## Table of band gap, ionisation energy and electron affinity for films with (001) faces

The table lists band gap, ionisation energy and electron affinity for 6 films with (001) faces, calculated with PBEsol in ABINIT. All geometries come from a prior relaxation with PBE.

| crystal | crystal structure | film | band gap (eV) | ionisation energy (eV) | electron affinity (eV) |
|---|---|---|---|---|---|
| Mg2TeSe(001) | – | 12 Å, Se at the surface | 1.028 | 4.89 | 3.86 |
| HfSi2O6(001) | – | 8 Å, Hf at the surface | 1.038 | 2.59 | 1.55 |
| SrO(001) | rock salt | 10.4 Å | 2.501 | 3.64 | 1.14 |
| SiO2(001) | – | 8 Å, Si at the surface | 2.360 | 6.85 | 4.49 |
| KI(001) | rock salt | 18.0 Å | 3.805 | 5.75 | 1.95 |
| MgTe(001) | – | 12 Å, Te at the surface | 0.724 | 5.09 | 4.37 |

Where the electron affinity is larger, the ionisation energy is usually higher too. Counterexample: Mg2TeSe(001), electron affinity 3.86 eV, ionisation energy 4.89 eV, against KI(001), electron affinity 1.95 eV, ionisation energy 5.75 eV. The electron affinity is larger for Mg2TeSe(001), the ionisation energy lower. Of all entries, SiO2(001) reaches the highest ionisation energy (6.85 eV), while HfSi2O6(001) has the lowest (2.59 eV).